**Crystals that contain yttrium: band gap, density and volume per atom**

For 16 crystals that contain yttrium, band gap, density and volume per atom were calculated with AM05, using VASP 6.6.1. The table gives the results.

| crystal | band gap (eV) | density (g/cm³) | volume per atom (Å³) |
|---|---|---|---|
| YSb (rock salt) | 0.00 | 6.10 | 28.66 |
| YAl3 (Cu3Au type) | 0.00 | 3.77 | 18.73 |
| Y4GaN5 (R-3m) | 0.47 | 6.19 | 13.29 |
| YCo5 (P6/mmm) | 0.00 | 8.12 | 13.07 |
| YAl4BN6 (P3m1) | 2.09 | 3.75 | 10.78 |
| YAlBN3 (P3m1) | 1.67 | 4.21 | 11.10 |
| Li2LaYCu4P4 (P-3m1) | 0.00 | 5.70 | 15.04 |
| LuYAl2O6 (Imm2) | 4.50 | 6.86 | 10.02 |
| YPtSb (half-Heusler) | 0.39 | 9.70 | 23.15 |
| YAlIn2O6 (R3) | 2.38 | 6.09 | 12.03 |
| YAlO3 (cubic perovskite) | 2.82 | 5.47 | 9.95 |
| YZn5 (P6/mmm) | 0.00 | 7.07 | 16.28 |
| CsYCdN2 (P-4m2) | 0.30 | 4.96 | 24.27 |
| YAu (CsCl type) | 0.00 | 10.59 | 22.41 |
| LuYO3 (P3m1) | 4.36 | 8.12 | 12.75 |
| Y3Zn2Au (P4/mmm) | 0.00 | 7.48 | 22.00 |

As a rule, where the band gap is larger, the volume per atom is smaller. The tendency does not always hold. For YPtSb, the band gap is larger than for YCo5 (0.39 eV against 0.00 eV), and still its volume per atom is larger (23.15 Å³ against 13.07 Å³). Also against the tendency: CsYCdN2 has a larger band gap than YAl3 (0.30 eV and 0.00 eV), while its volume per atom is larger (24.27 Å³ and 18.73 Å³). 28.66 Å³ for YSb is the largest volume per atom listed. The smallest is 9.95 Å³, for YAlO3. Averaged over the 4 crystals that contain oxygen, the volume per atom comes to 11.19 Å³. Over the others it comes to 18.23 Å³.